This table brings together 6 crystals with the spinel structure and reports their Young's modulus, lattice parameter a, minimum direct gap and Debye temperature, which we compute with PBE in VASP 6.6.1.

| crystal | Young's modulus (GPa) | a (Å) | minimum direct gap (eV) | elastic Debye temperature (K) |
|---|---|---|---|---|
| Al2CdTe4 | 48.88 | 11.90 | 0.7 | 199 |
| Al2CdSe4 | 68.45 | 10.96 | 1.3 | 269 |
| ZnIn2O4 | 152.49 | 9.05 | 1.2 | 423 |
| Ga2CdO4 | 145.26 | 8.75 | 1.7 | 430 |
| Mg2SnO4 | 173.59 | 8.67 | 1.9 | 553 |
| CdAl2O4 | 180.99 | 8.48 | 2.7 | 555 |

Al2CdTe4 has the smallest minimum direct gap of the set and CdAl2O4 the largest, with 0.7 eV and 2.7 eV. As a rule, the crystals with the higher Debye temperature also show the larger minimum direct gap. Compare ZnIn2O4 with Al2CdSe4: the Debye temperature of ZnIn2O4, 423 K, exceeds that of Al2CdSe4, 269 K, yet the minimum direct gap of ZnIn2O4, 1.2 eV, is smaller than the 1.3 eV of Al2CdSe4. For Mg2SnO4 the Debye temperature is 553 K and for CdAl2O4 it is 555 K, almost the same, but the minimum direct gap reaches 1.9 eV and 2.7 eV respectively.